Calculations with PBEsol in VASP give the mean nearest-neighbour distance, density and formation energy of the 11 crystals that contain germanium listed here. The mean atomic mass requires no calculation beyond the formula, so it is not a computed result.

| crystal | structure | mean nearest-neighbour distance (Å) | mean atomic mass (u) | density (g/cm³) | formation energy (eV/atom) |
|---|---|---|---|---|---|
| SiGeO4 | P-6m2 | 1.64 | 27.45 | 2.4 | -2.222 |
| Cd2SiGeO6 | R3 | 1.90 | 42.15 | 6.4 | -1.826 |
| SiGeSn2O8 | P3m1 | 1.75 | 38.84 | 2.8 | -1.632 |
| Na4GeO3 | Cc | 2.07 | 26.57 | 2.9 | -1.484 |
| LaPt2GeSn | Pmm2 | 2.70 | 144.08 | 11.6 | -0.925 |
| Tl2Ge2Br3Cl3 | P-4m2 | 2.82 | 90.01 | 5.1 | -0.816 |
| Pd2PtIrSi2Ge2 | Pm | 2.43 | 100.20 | 11.0 | -0.587 |
| Co8Si3Ge | Pm | 2.29 | 52.36 | 8.3 | -0.458 |
| Zr2Ta2Si3Ge | Pm | 2.63 | 87.65 | 8.7 | -0.438 |
| W3MoSi7Ge | Pmm2 | 2.59 | 76.39 | 9.4 | -0.426 |
| Zn3Si2GeP6 | P31m | 2.26 | 42.57 | 3.7 | -0.157 |

Of the crystals in the table, LaPt2GeSn has the highest density at 11.6 g/cm³, and SiGeO4 has the lowest, at 2.4 g/cm³. As a rule, the crystals with the higher mean atomic mass are also those whose density is higher.

One counterexample is Tl2Ge2Br3Cl3, whose mean atomic mass of 90.01 u is higher than that of Co8Si3Ge (52.36 u), although its density, 5.1 g/cm³, is lower than the 8.3 g/cm³ of Co8Si3Ge. Density equals the mean atomic mass divided by the volume per atom. For Tl2Ge2Br3Cl3 the volume per atom is 29.1 Å³, against 10.5 Å³ for Co8Si3Ge, and this explains why Tl2Ge2Br3Cl3 is the less dense crystal despite its heavier atoms. Grouping the table shows a mean density of 3.6 g/cm³ among the 4 crystals that contain oxygen and of 8.3 g/cm³ among the remainder.